**Computed formation energy and band gap for a set of crystals of space group Pmm2 that contain sulfur**

For 7 crystals of space group Pmm2 that contain sulfur, the formation energy and band gap were calculated with PBEsol using GPAW, and the results are given below. No calculation is required for the mean atomic mass, which is fixed by the formula.

```
crystal    mean atomic mass (u)  formation energy (eV/atom)  band gap (eV)
RbYSO                     55.61                       -2.07           1.39
KYSO                      44.02                       -2.09           1.59
PdPtS2                    91.41                       -0.43           0.00
NaYSO                     39.99                       -2.08           1.91
Ta2S5                     74.60                       -0.65           0.00
Sr2InSbS6                 60.42                       -0.95           0.00
ZrHf3S8                   73.60                       -1.39           0.57
```

In general, a larger band gap goes with a lower formation energy in this table, although the relation does not hold for every pair. Against this tendency, the formation energy of NaYSO (-2.08 eV/atom) is higher than that of KYSO (-2.09 eV/atom), even though the band gap of NaYSO (1.91 eV) is larger than that of KYSO (1.59 eV). A mean band gap of 1.63 eV is obtained for the 3 crystals that contain oxygen, compared with 0.14 eV for the others. Calculated band gaps from PBEsol usually fall below the measured ones.